For each of 10 films with (110) faces, the following table gives the electron affinity and minimum direct gap as calculated with vdW-DF-cx in SIESTA.

```
crystal	crystal structure	film	electron affinity (eV)	minimum direct gap (eV)
SiGe(110)	zinc blende	5.9 Å, H-capped	3.1	1.631
CaMgTe2(110)	–	9 Å, Mg at the surface	4.0	0.868
AgCl(110)	–	10 Å, Ag at the surface	4.4	1.170
Si(110)	diamond	7.7 Å, H-capped	3.6	1.224
Cu2Ag3Cl5(110)	–	10 Å, Cu at the surface	4.9	0.754
CaTe(110)	–	9 Å, Ca at the surface	2.4	1.974
LiAlF4(110)	P-43m	8.8 Å	2.9	6.618
GaBi(110)	zinc blende	4.5 Å	3.6	1.062
Li2O(110)	antifluorite	13.1 Å	1.1	3.617
ZnSnP2(110)	I-42d	7.9 Å	4.4	1.078
```

Moving to entries with a larger minimum direct gap, one usually finds that the electron affinity is smaller. An exception is AgCl(110): its minimum direct gap (1.170 eV) is larger than that of GaBi(110) (1.062 eV), yet its electron affinity, 4.4 eV, is larger than that of GaBi(110) (3.6 eV). With 4.9 eV, Cu2Ag3Cl5(110) shows the largest electron affinity in the table, while the smallest electron affinity, 1.1 eV, belongs to Li2O(110).